Each of the 7 point defects in crystals that contain nitrogen in the table has its maximum atomic spin moment and gap between filled and empty levels from a calculation with PBE, run in VASP.

| crystal | crystal structure | defect | max. spin moment of an atom (μB) | gap between filled and empty levels (eV) |
|---|---|---|---|---|
| NiN2O6 | Pa-3 | Si-doped, cell of 36 atoms | 1.58 | 0.1 |
| ScAlN2 | P3m1 | far pair of S dopants, cell of 36 atoms | 0.19 | 0.0 |
| B2PN | P-4m2 | O-doped, cell of 32 atoms | 0.17 | 0.0 |
| Si3N4 | P6_3/m | N vacancy (site 1 of 2), cell of 27 atoms | 0.10 | 0.0 |
| Al2PN | R3m | P vacancy, +0.75% biaxial strain in the (0001) plane, cell of 27 atoms | 0.10 | 0.0 |
| Si5GeN8 | Pm | Se-doped, cell of 28 atoms | 0.09 | 0.3 |
| BN | – | O-doped, sheet, cell of 32 atoms | 0.07 | 0.0 |

Si-doped NiN2O6 has the largest maximum atomic spin moment in the table, 1.58 μB, and O-doped BN has the smallest, at 0.07 μB. In this table, the maximum atomic spin moment and the gap between filled and empty levels show no clear relation.